This page gives calculated electron affinity, ionisation energy, mean nearest-neighbour distance and minimum direct gap for 8 sheets that contain iodine. The calculations were done in SIESTA at the LDA level.

\begin{tabular}{lrrrrr}
\hline
crystal & form & electron affinity (eV) & ionisation energy (eV) & mean nearest-neighbour distance (Å) & minimum direct gap (eV) \\
\hline
KI & single layer & 1.28 & 5.791 & 3.37 & 4.507 \\
RbI & single layer & 1.32 & 5.632 & 3.52 & 4.311 \\
YIO & 2 layers & 3.04 & 6.383 & 2.58 & 3.634 \\
PbI2 & parallel, I over a deeper I & 3.76 & 6.091 & 3.19 & 2.339 \\
CdI2 & turned 180°, I over a deeper I & 4.02 & 6.282 & 2.95 & 2.477 \\
HfIN & single layer & 4.29 & 5.050 & 2.42 & 2.088 \\
ZrIN & single layer & 4.65 & 5.848 & 2.39 & 1.194 \\
LiIO4 & single layer & 6.52 & 8.548 & 1.85 & 2.412 \\
\hline
\end{tabular}

KI comes out with the largest minimum direct gap, at 4.507 eV, while ZrIN has the smallest minimum direct gap, at 1.194 eV. There is a rough trend that the minimum direct gap is smaller where the electron affinity is larger. LiIO4 and HfIN go the other way. Although the electron affinity of LiIO4 (6.52 eV) is larger than that of HfIN (4.29 eV), the minimum direct gap of LiIO4 (2.412 eV) is larger than that of HfIN (2.088 eV).